### Mean nearest-neighbour distance and surface energy of films with (10-11) faces

This table gives calculated mean nearest-neighbour distance and surface energy for 7 films with (10-11) faces. All values come from CHGNet 0.3.0 calculations that we run in the chgnet package.

```json
[
  {"crystal": "B(10-11)", "crystal structure": "R-3m", "film": "8.0 Å", "mean nearest-neighbour distance (Å)": 1.70, "surface energy (J/m²)": 1.10},
  {"crystal": "TiO2(10-11)", "crystal structure": "P6_222", "film": "3.9 Å", "mean nearest-neighbour distance (Å)": 1.88, "surface energy (J/m²)": 0.58},
  {"crystal": "Ni(10-11)", "crystal structure": "hcp", "film": "3.7 Å", "mean nearest-neighbour distance (Å)": 2.41, "surface energy (J/m²)": 2.00},
  {"crystal": "AlCo(10-11)", "crystal structure": "R-3m", "film": "7.0 Å", "mean nearest-neighbour distance (Å)": 2.43, "surface energy (J/m²)": 1.05},
  {"crystal": "Zn(10-11)", "crystal structure": "hcp", "film": "8.3 Å", "mean nearest-neighbour distance (Å)": 2.66, "surface energy (J/m²)": 0.36},
  {"crystal": "Ag(10-11)", "crystal structure": "P6_3/mmc", "film": "6.6 Å", "mean nearest-neighbour distance (Å)": 2.88, "surface energy (J/m²)": 0.55},
  {"crystal": "Mg3Cd(10-11)", "crystal structure": "P6_3/mmc", "film": "7.4 Å", "mean nearest-neighbour distance (Å)": 3.05, "surface energy (J/m²)": 0.37}
]
```

Mg3Cd(10-11) has the largest mean nearest-neighbour distance in the table (3.05 Å), and B(10-11) has the smallest mean nearest-neighbour distance (1.70 Å). The surface energy and the mean nearest-neighbour distance mostly move in opposite directions: a higher surface energy usually comes with a smaller mean nearest-neighbour distance. The trend breaks for Ni(10-11) and B(10-11). Although the surface energy of Ni(10-11) is higher (2.00 J/m², compared with 1.10 J/m² for B(10-11)), the mean nearest-neighbour distance of Ni(10-11) is larger (2.41 Å, compared with 1.70 Å).